Using Elk with LDA, I calculated the band gaps of 7 crystals with the wurtzite structure, and these are the values. The geometries used here had been relaxed with PBEsol in advance. The mean atomic mass is not a calculated result but follows from the formula.

```
crystal  band gap (eV)  mean atomic mass (u)
GaN               1.94                  41.9
InAs              0.00                  94.9
InSb              0.00                 118.3
SiGe              0.33                  50.4
BP                0.88                  20.9
InP               0.49                  72.9
InN               0.00                  64.4
```

The 4 crystals that contain indium have a mean band gap of 0.12 eV, the others one of 1.05 eV. The band gap and the mean atomic mass tend to run against each other: a larger band gap mostly comes with a lower mean atomic mass. This does not hold for GaN and BP. With 1.94 eV against 0.88 eV, GaN has the larger band gap, yet its mean atomic mass is higher: 41.9 u against 20.9 u.